Films with (100) faces that contain nitrogen compared by surface energy and mean nearest-neighbour distance

Here we compare 8 films with (100) faces that contain nitrogen by their surface energy and mean nearest-neighbour distance. The values are not measured but calculated, with MACE-MPA-0 in MACE 0.3.16.

| crystal | crystal structure | film | surface energy (J/m²) | mean nearest-neighbour distance (Å) |
|---|---|---|---|---|
| RuAsN(100) | Pmn2_1 | 8.5 Å | 0.55 | 1.947 |
| Sr4CoCuN4(100) | C2/m | 6.2 Å | 0.58 | 2.128 |
| Si2CN4(100) | Aea2 | 8.3 Å | 1.24 | 1.479 |
| Ti5NbN6(100) | C2/m | 19.1 Å | 1.25 | 2.081 |
| Sr2InSbN4(100) | C2/m | 5.8 Å | 1.37 | 2.308 |
| ZnGeN2(100) | Pna2_1 | 10.9 Å | 1.51 | 1.885 |
| Nb2V2CN3(100) | Imm2 | 4.3 Å | 2.17 | 2.003 |
| ZrHfCN(100) | Pmn2_1 | 4.8 Å | 2.70 | 2.124 |

Ordering the crystals by mean nearest-neighbour distance does not bring any evident order to their surface energy. Of all the crystals listed, ZrHfCN(100) has the highest surface energy (2.70 J/m²) and RuAsN(100) the lowest (0.55 J/m²).